# Crystals that contain indium: calculated mean nearest-neighbour distance and density

The table below summarises the mean nearest-neighbour distance and density of 17 crystals that contain indium. All values were obtained from PBE+D3(BJ) calculations performed in VASP.

```
crystal        structure  mean nearest-neighbour distance (Å)  density (g/cm³)
In3Ag              P-3m1                                3.050              8.0
InBiSb6Te12           Pm                                3.018              6.8
In3SbTe6             R3m                                2.967              6.7
InAuI4              C2/m                                2.942              6.5
In2Sb2Te3Se3          Pm                                2.795              6.1
In2Sb2Te3S3           Cm                                2.711              5.8
InGeSbSe4            R3m                                2.679              6.1
GaInSe2           P6_3mc                                2.571              5.3
GaIn5Se4S2            Cm                                2.550              5.1
Ga4In4Se5S3         P3m1                                2.525              5.0
AlGaIn2Se6            Cm                                2.501              5.0
Al2GaIn3As3P3       P31m                                2.471              4.5
In2W2PC             Amm2                                2.427             10.6
AlInSbN              R3m                                2.158              5.4
InB5P6              Amm2                                1.895              2.9
InB7N8             P-6m2                                1.588              2.9
InB7N8              Cmm2                                1.492              3.2
```

- The mean nearest-neighbour distance is largest for In3Ag, at 3.050 Å, and smallest for InB7N8 (Cmm2), at 1.492 Å.
- In broad terms, the density tends to be higher where the mean nearest-neighbour distance is larger.
- Comparing In2Sb2Te3S3 with In2W2PC illustrates a departure from the trend. With a mean nearest-neighbour distance of 2.711 Å against 2.427 Å, In2Sb2Te3S3 might be expected to follow the pattern, yet its density of 5.8 g/cm³ is lower than the 10.6 g/cm³ found for In2W2PC.
- The mean nearest-neighbour distance of Al2GaIn3As3P3 (2.471 Å) is very close to that of In2W2PC (2.427 Å), whereas their densities are distinctly different, at 4.5 g/cm³ and 10.6 g/cm³ respectively.